## Densities of states near the Fermi level of crystals that contain vanadium, calculated values

Using Quantum ESPRESSO 7.5 at the PBE level, I obtained the densities of states near the Fermi level of 12 crystals that contain vanadium, as listed below. The column of mean atomic mass needs no calculation, since the formula determines it.

```
crystal	mean atomic mass (u)	DOS within 0.2 eV of the Fermi level (states/eV per atom)
Ta4VC5 (R-3m)	83.5	0.396
Ta2VC3 (P-3m1)	74.8	0.403
VMoN2 (P3m1)	43.7	0.427
Ta3VMoC5 (R3m)	75.0	0.447
VCoRuSi6 (P3m1)	42.2	0.519
MgV2C2 (P4mm)	30.0	0.563
ScVH2 (Pmmm)	24.5	0.592
Ti2VMoSi4 (Pmm2)	44.4	0.594
HfVCN (P4/mmm)	63.9	0.659
V2FePd (P4/mmm)	66.0	1.069
HfVW (Imma)	137.8	1.246
V6SiGe (Pm-3)	50.8	1.433
```

I find the highest density of states near the Fermi level for V6SiGe (1.433 states/eV per atom) and the lowest for Ta4VC5 (0.396 states/eV per atom). The density of states near the Fermi level and the mean atomic mass do not appear to be related in any clear way here. The mean density of states near the Fermi level is 0.415 states/eV per atom among the 3 crystals that contain tantalum and 0.789 states/eV per atom among the others. I cannot tell from these calculations whether every crystal here can actually be made. Some of them are known only on paper.